The following table gathers 13 crystals that contain tantalum, together with their formation energy, mean nearest-neighbour distance and maximum zone-centre phonon frequency without LO shift as calculated at the RPBE level in SIESTA.

| crystal | structure | formation energy (eV/atom) | mean nearest-neighbour distance (Å) | max. phonon at Γ, no LO shift (cm⁻¹) |
|---|---|---|---|---|
| TaWMo2 | P2/m | −0.0852 | 2.7738 | 231 |
| TaMo7 | C2/m | −0.0646 | 2.7544 | 255 |
| TaAl2 | P6/mmm | −0.1354 | 2.6745 | 370 |
| KNaTa2S6 | P4/mmm | −0.9557 | 2.6352 | 412 |
| Cs2TaNbO6 | P4/mmm | −2.3257 | 2.2545 | 615 |
| TaNbC2 | P4/mmm | −0.6543 | 2.2491 | 589 |
| KNaTa2O6 | P4/mmm | −2.5917 | 2.1707 | 829 |
| Na2TaNbO6 | P4/mmm | −2.5710 | 2.1630 | 842 |
| TaNbAg2O6 | R3 | −1.8723 | 2.0588 | 869 |
| TaVO4 | P2_1/c | −2.6058 | 2.0019 | 799 |
| TaIrO4 | P2_1/c | −1.7806 | 2.0001 | 769 |
| TaSiC2 | P-4m2 | 0.1651 | 1.9924 | 706 |
| Ta2O5 | Cmmm | −2.7279 | 1.9541 | 822 |

Crystals with a larger mean nearest-neighbour distance tend to have a lower maximum zone-centre phonon frequency without LO shift. Not every pair follows the trend. Compare KNaTa2O6 and TaSiC2: the mean nearest-neighbour distance is 2.1707 Å for KNaTa2O6 and 1.9924 Å for TaSiC2, while the maximum zone-centre phonon frequency without LO shift is 829 cm⁻¹ and 706 cm⁻¹, so here the maximum zone-centre phonon frequency without LO shift is higher for the crystal whose mean nearest-neighbour distance is larger.

Another counterexample is found in Na2TaNbO6 and TaIrO4, since Na2TaNbO6 has the larger mean nearest-neighbour distance of the two (2.1630 Å, compared with 2.0001 Å for TaIrO4) and yet its maximum zone-centre phonon frequency without LO shift, 842 cm⁻¹, is higher than the 769 cm⁻¹ of TaIrO4. Of all the crystals here, TaNbAg2O6 has the highest maximum zone-centre phonon frequency without LO shift (869 cm⁻¹), while TaWMo2 has the lowest (231 cm⁻¹).